**Formation energy, Poisson's ratio, transverse speed of sound and shear modulus of crystals of space group Cm**

The table lists the formation energy, Poisson's ratio, transverse speed of sound and shear modulus of 9 crystals of space group Cm, as calculated with PBE in VASP 6.6.1.

```
crystal       formation energy (eV/atom)  Poisson's ratio  transverse speed of sound (km/s)  shear modulus (GPa)
SiGe2C3                            0.436             0.18                              5.29                135.7
NaLiSi2Ge2N6                      -0.645             0.24                              4.93                 93.6
MgBeO2                            -2.563             0.32                              4.62                 61.1
Al8AsP7                           -0.610             0.26                              4.31                 46.2
AlGaSbAs                          -0.275             0.25                              2.69                 33.0
ZrTiPb2O6                         -2.412             0.37                              1.92                 28.0
Zn3CdSeS3                         -0.726             0.32                              2.40                 25.7
GeSnS2                            -0.299             0.24                              2.18                 21.6
Mg3ZnSe4                          -1.110             0.34                              2.20                 17.5
```

Crystals with a higher shear modulus tend to have a higher transverse speed of sound as well. This tendency is not followed by ZrTiPb2O6 and Mg3ZnSe4. Although ZrTiPb2O6 has the higher shear modulus (28.0 GPa against 17.5 GPa), its transverse speed of sound is lower (1.92 km/s against 2.20 km/s). When the 3 crystals that contain germanium are taken separately, their mean shear modulus is 83.6 GPa, against 35.2 GPa for all others. Of all entries, the shear modulus is highest for SiGe2C3 (135.7 GPa) and lowest for Mg3ZnSe4 (17.5 GPa).